**Crystals of three elements: formation energy and minimum optical phonon frequency**

Calculated formation energy and minimum optical phonon frequency are tabulated for 15 crystals of three elements. Calculations were done with PBEsol in VASP 6.6.1.

| crystal | structure | formation energy (eV/atom) | min. optical phonon at Γ (cm⁻¹) |
|---|---|---|---|
| NaSbO3 | R-3 | -1.728 | 151.0 |
| HfTiO4 | I-4m2 | -3.382 | -101.8 |
| MgPbSe2 | R3m | -0.713 | 20.0 |
| In2HgS4 | I-4 | -0.464 | 51.6 |
| InAgAu | half-Heusler | -0.061 | 109.4 |
| Sr3Ta2O8 | R-3m | -3.019 | -102.6 |
| MgZn5S6 | Pmm2 | -0.908 | 47.7 |
| ZrVMo2 | P2/m | 0.066 | 143.6 |
| MgSnO2 | R-3m | -1.731 | -77.3 |
| Li2AgGe | F-43m | -0.345 | 142.6 |
| BeCd2Te3 | P3m1 | -0.288 | 26.0 |
| K3LaBr6 | Fm-3m | -1.876 | -55.5 |
| PdMoSi2 | P4/mmm | -0.358 | 52.0 |
| Ag5I2Cl3 | Immm | -0.362 | 19.6 |
| Li2AlRu | F-43m | -0.115 | 255.8 |

A tendency is seen: as the minimum optical phonon frequency rises, the formation energy mostly rises with it. Against this trend, the formation energy of NaSbO3 (-1.728 eV/atom) is lower than that of BeCd2Te3 (-0.288 eV/atom), even though the minimum optical phonon frequency of NaSbO3 (151.0 cm⁻¹) is higher than that of BeCd2Te3 (26.0 cm⁻¹). At 0.066 eV/atom, the formation energy of ZrVMo2 is the highest in the table. The lowest is that of HfTiO4, at -3.382 eV/atom. In the phonon table, an imaginary frequency is listed as a negative value. Such a mode means that the structure is unstable as given.